## Films that contain ruthenium: work function, density of states near the Fermi level, mean nearest-neighbour distance and surface energy

This section reports work function, density of states near the Fermi level, mean nearest-neighbour distance and surface energy of 8 films that contain ruthenium, computed with r2SCAN in the unnamed plane-wave code.

```
crystal          crystal structure    film  work function (eV)  DOS within 0.2 eV of the Fermi level (states/eV per atom)  mean nearest-neighbour distance (Å)  surface energy (J/m²)
BaRu2O6(11-20)               P-31m   7.9 Å               5.037                                                       0.41                               1.9271                    0.7
RuSi(110)                CsCl type  10.3 Å               4.939                                                       0.30                               2.4710                    1.7
TiAl5Ru6(010)                 Cmmm  19.0 Å               4.722                                                       0.76                               2.5731                    2.4
Ru3Mo(0001)               P6_3/mmc   8.6 Å               4.633                                                       0.95                               2.5430                    2.6
V2Ru3Ge2(11-20)                R3m   6.2 Å               4.561                                                       0.69                               2.4653                    2.3
Al5Cu3Ru2(100)                C2/m  12.1 Å               4.560                                                       0.42                               2.4817                    2.3
Nb8Ru(101)                  I4/mmm  12.3 Å               3.616                                                       0.92                               2.6831                    2.6
Ti4AlRu5(101)               P4/mmm   8.9 Å               3.562                                                       0.41                               2.4912                    3.1
```

Ru3Mo(0001) has the highest density of states near the Fermi level in this set (0.95 states/eV per atom). The lowest value is that of RuSi(110) (0.30 states/eV per atom). A higher density of states near the Fermi level mostly goes with a larger mean nearest-neighbour distance in this set. A counterexample is V2Ru3Ge2(11-20) against Ti4AlRu5(101): its density of states near the Fermi level is higher (0.69 states/eV per atom against 0.41 states/eV per atom), but its mean nearest-neighbour distance of 2.4653 Å is smaller than the 2.4912 Å of Ti4AlRu5(101).